Here we look at 9 crystals of three elements. The table shows their mean nearest-neighbour distance and density. We calculated these values with SG4, using VASP. The mean atomic mass was not computed by the program. It is simply worked out from the formula.

| crystal | structure | mean nearest-neighbour distance (Å) | density (g/cm³) | mean atomic mass (u) |
|---|---|---|---|---|
| Ga3AlN4 | R3m | 1.9207 | 5.47 | 36.52 |
| Ga2SbAs | R3m | 2.4995 | 5.47 | 84.03 |
| CaCu2O3 | Pmmn | 1.9265 | 4.90 | 35.86 |
| In2SeS | P4/mmm | 2.8349 | 6.15 | 85.17 |
| InCuSe2 | I-42d | 2.4494 | 5.80 | 84.08 |
| AlCuS2 | Pmn2_1 | 2.2159 | 3.56 | 38.66 |
| LaLuSe3 | Pnma | 2.7795 | 6.96 | 110.16 |
| SrZn2N2 | P-3m1 | 2.2199 | 6.18 | 49.28 |
| AlCuPd2 | P4/mmm | 2.6196 | 9.39 | 75.84 |

The mean nearest-neighbour distance is largest for In2SeS. Its value is 2.8349 Å. The mean nearest-neighbour distance is smallest for Ga3AlN4. Its value is 1.9207 Å. Now compare the mean nearest-neighbour distance with the mean atomic mass. Crystals with a larger mean nearest-neighbour distance mostly have a higher mean atomic mass as well. This is a tendency, not a strict rule. Be careful with this trend. For AlCuPd2, the mean nearest-neighbour distance is 2.6196 Å and the mean atomic mass is 75.84 u. For InCuSe2, the mean nearest-neighbour distance is 2.4494 Å and the mean atomic mass is 84.08 u. Here the larger mean nearest-neighbour distance comes with a mean atomic mass that is lower.